Table of gap between filled and empty levels and maximum atomic spin moment: point defects in crystals that contain magnesium

Here you will find 11 point defects in crystals that contain magnesium together with their gap between filled and empty levels and maximum atomic spin moment. Every value comes from a WC calculation run in SIESTA. We started from structures that had been relaxed with r2SCAN.

```
crystal     crystal structure                        defect  gap between filled and empty levels (eV)  max. spin moment of an atom (μB)
Mg5Te3Se2                R-3m    Mn-doped, cell of 30 atoms                                      0.46                               4.6
MgTe                 wurtzite    Mo-doped, cell of 48 atoms                                      0.14                               3.2
MgZnSn4O10               Amm2                          5% N                                      0.83                               0.7
MgTiO3                    R-3                       16.7% P                                      0.23                               0.6
Mg2CdSe3                   Cc    As-doped, cell of 36 atoms                                      0.13                               0.5
Mg2ZnSe2S               I-4m2                      11.1% As                                      0.00                               0.5
MgIn2O4                spinel  Mg vacancy, cell of 27 atoms                                      0.00                               0.5
Mg2ZnHgO4                Amm2  Mg vacancy, cell of 31 atoms                                      0.00                               0.3
MgInAg2F7                Imma    Hg-doped, cell of 44 atoms                                      0.00                               0.3
MgSiO3                   C2/c                        25% Sb                                      0.02                               0.3
MgO2                     Pa-3    Na-doped, cell of 48 atoms                                      0.00                               0.1
```

Looking at gap between filled and empty levels and maximum atomic spin moment side by side, most crystals with a larger gap between filled and empty levels also show a larger maximum atomic spin moment. One exception is MgSiO3 with 25% Sb. Its gap between filled and empty levels is larger than that of Mg2ZnSe2S with 11.1% As (0.02 eV against 0.00 eV), yet its maximum atomic spin moment is smaller (0.3 μB against 0.5 μB).